The densities of states near the Fermi level given below for 13 crystals that contain tungsten come from calculations with WC in GPAW 26.7.0. The geometries used here come from earlier relaxations with r2SCAN. Unlike the other columns, the mean atomic mass comes straight from the chemical formula and was not calculated.

| crystal | structure | mean atomic mass (u) | DOS within 0.2 eV of the Fermi level (states/eV per atom) |
|---|---|---|---|
| AgPtW2 | Pmm2 | 168 | 0.528 |
| WSb2 | Pnnm | 142 | 0.836 |
| PtW2Si3 | Cm | 108 | 0.462 |
| TiTaWC | P-6m2 | 106 | 0.798 |
| HfTiWC | P-6m2 | 106 | 0.886 |
| Ta4WN5 | P-6m2 | 98 | 0.250 |
| TaNb2WC2 | P3m1 | 96 | 0.357 |
| TiWGe2 | Pmm2 | 94 | 0.421 |
| TiW2Si3 | Cm | 83 | 0.379 |
| WP2 | Cmc2_1 | 82 | 0.181 |
| WMoP3N | Cm | 64 | 0.182 |
| TaWSi2C4 | P3m1 | 59 | 0.313 |
| ZrTiWSi6 | P2 | 55 | 0.256 |

The mean atomic mass tends to follow the density of states near the Fermi level, being higher for most crystals whose density of states near the Fermi level is higher. A counterexample is HfTiWC, whose density of states near the Fermi level (0.886 states/eV per atom) is higher than that of AgPtW2 (0.528 states/eV per atom) but whose mean atomic mass (106 u) is lower than the value for AgPtW2 (168 u). At one end of the range sits HfTiWC, whose density of states near the Fermi level is 0.886 states/eV per atom, and at the other end sits WP2, with 0.181 states/eV per atom.